Project table of crystals that contain germanium with refractive index and minimum direct gap

The table below lists the refractive index and minimum direct gap of 8 crystals that contain germanium, all calculated with r2SCAN in the unnamed code. Keep in mind that the geometries were taken from a PBE relaxation done beforehand.

| crystal | structure | long-wavelength refractive index | minimum direct gap (eV) |
|---|---|---|---|
| Si5GeN8 | Pm | 2.040 | 4.6 |
| Si2GeN4 | Pm | 2.071 | 4.1 |
| Si3Ge3N8 | P-6 | 2.109 | 3.5 |
| Si3Ge3N8 | Imm2 | 2.388 | 2.6 |
| Hf3Ge3N8 | P-6 | 2.334 | 1.9 |
| Hf5GeN8 | Pm | 2.460 | 1.7 |
| Zr3Ge3N8 | R3 | 2.579 | 1.6 |
| Hf3Ge3N8 | R3 | 2.492 | 1.6 |

On the whole, the refractive index goes down as the minimum direct gap goes up. Expect some exceptions. Take Si3Ge3N8 (Imm2) (minimum direct gap 2.6 eV, refractive index 2.388) and Hf3Ge3N8 (P-6) (minimum direct gap 1.9 eV, refractive index 2.334). The first has the larger minimum direct gap, but its refractive index is higher, which goes against the trend. The 4 crystals that contain silicon have a mean minimum direct gap of 3.7 eV. The others average 1.7 eV.